### Calculated ionisation energy, minimum direct gap and surface energy for films that contain aluminium

The table lists the ionisation energy, minimum direct gap and surface energy of 11 films that contain aluminium, calculated with LDA in the unnamed plane-wave code.

```
crystal            crystal structure    film  ionisation energy (eV)  minimum direct gap (eV)  surface energy (J/m²)
AlGaBiAs(11-20)                  R3m  12.6 Å                   4.608                     0.28                    0.5
Al2InBSb4(11-20)                 R3m   8.4 Å                   4.883                     0.72                    0.5
Al2GaInN4(100)                   I-4   4.5 Å                   4.534                     0.87                    2.5
Al2Ga2As3P(11-20)                R3m   9.8 Å                   5.394                     1.17                    0.9
AlAgTe2(110)                   I-42d   8.8 Å                   5.511                     1.44                    0.4
AlAs(10-10)                 wurtzite  13.9 Å                   5.512                     1.58                    0.8
Al4C3(11-20)                    R-3m   6.6 Å                   4.958                     1.67                    2.1
GaAlP2(11-20)                   P3m1   7.6 Å                   5.848                     1.75                    0.9
AlInP2(11-20)                    R3m   4.0 Å                   5.873                     2.09                    0.7
AlN(110)                 zinc blende   4.6 Å                   5.394                     2.13                    2.7
Al2GaP3(11-20)                  P3m1   3.8 Å                   6.039                     2.14                    0.9
```

The ionisation energy ranges from 4.534 eV for Al2GaInN4(100) to 6.039 eV for Al2GaP3(11-20). Ranked by ionisation energy, the crystals largely follow the same ranking in minimum direct gap, but the match is not exact. The tendency does not hold for AlAs(10-10) and AlN(110). Although AlAs(10-10) has a higher ionisation energy (5.512 eV against 5.394 eV), its minimum direct gap is smaller (1.58 eV against 2.13 eV).